Change in volume per atom and distance to the site's neighbours of indium-doped crystals that contain oxygen

The table lists 7 indium-doped crystals that contain oxygen. For each one it gives the change in volume per atom and distance to the site's neighbours. All values were calculated with MACE-MPA-0 in MACE.

| crystal | crystal structure | defect | change in volume (%) | mean distance to neighbours (Å) |
|---|---|---|---|---|
| AlGaCu2O4 | P-3m1 | In-doped, cell of 32 atoms | 3.207 | 2.1352 |
| MgNi2O4 | I4_1/a | In-doped, cell of 28 atoms | 2.684 | 2.0718 |
| MgZn5O6 | Cm | In-doped, cell of 36 atoms | 2.035 | 2.0953 |
| YZnGaO4 | R3m | In-doped, cell of 28 atoms | 1.989 | 2.1479 |
| ZrO2 | Pca2_1 | In-doped, cell of 24 atoms | 1.870 | 2.2736 |
| MgZnSn2O6 | R3 | In-doped, cell of 40 atoms | 0.457 | 2.2108 |
| CaRuPb2O6 | R-3 | In-doped, cell of 30 atoms | -1.376 | 2.2780 |

As a rule, a larger change in volume per atom comes with a smaller distance to the site's neighbours. There may be exceptions. The trend is not strict. For In-doped AlGaCu2O4 the change in volume per atom is 3.207 %, for In-doped MgNi2O4 it is 2.684 %. So In-doped AlGaCu2O4 has the larger change in volume per atom. But the distance to the site's neighbours of In-doped AlGaCu2O4 (2.1352 Å) is larger than that of In-doped MgNi2O4 (2.0718 Å). In-doped CaRuPb2O6 has the smallest change in volume per atom of all entries. In-doped AlGaCu2O4 has the largest change in volume per atom.